### Calculated values of density and mean nearest-neighbour distance, crystals of space group P4/nmm

The table lists the density and mean nearest-neighbour distance of 16 crystals of space group P4/nmm, calculated with r2SCAN+rVV10 in VASP 6.6.1. Mean atomic masses are taken from the chemical formulas, not from the calculations.

\begin{tabular}{lrrr}
\hline
crystal & mean atomic mass (u) & density (g/cm³) & mean nearest-neighbour distance (Å) \\
\hline
CaClF & 31.51 & 3.1 & 2.54 \\
NiO & 37.35 & 6.1 & 1.88 \\
ZnO & 40.69 & 5.2 & 1.99 \\
CdGeO2 & 54.26 & 6.3 & 2.17 \\
BaHCl & 57.93 & 4.2 & 2.83 \\
WO3 & 57.96 & 6.9 & 1.82 \\
CdO & 64.20 & 8.0 & 2.27 \\
CdSnO2 & 65.78 & 6.9 & 2.22 \\
ZnSe & 72.18 & 5.4 & 2.51 \\
SnS & 75.38 & 4.9 & 2.71 \\
CdPbO2 & 87.90 & 8.7 & 2.26 \\
KMnBi & 101.01 & 5.5 & 3.10 \\
HfSiTe & 111.39 & 8.4 & 2.76 \\
PbIF & 117.70 & 7.4 & 2.82 \\
InSb & 118.29 & 6.8 & 2.99 \\
InBi & 161.90 & 8.8 & 3.09 \\
\hline
\end{tabular}

Across the table, KMnBi is at the top end of the mean nearest-neighbour distance range with 3.10 Å, and WO3 is at the bottom end with 1.82 Å. As a rule, the mean atomic mass rises as the mean nearest-neighbour distance rises, although individual crystals deviate. BaHCl is an exception to this: its mean nearest-neighbour distance is larger than that of CdPbO2 (2.83 Å against 2.26 Å), yet its mean atomic mass is lower (57.93 u against 87.90 u). CaClF and WO3 also run against the tendency. The mean nearest-neighbour distance of CaClF is larger, at 2.54 Å compared with 1.82 Å, but its mean atomic mass, 31.51 u, is lower than that of WO3 (57.96 u). Moving down the group in CdGeO2 2.17 Å, CdSnO2 2.22 Å, CdPbO2 2.26 Å, the mean nearest-neighbour distance grows steadily.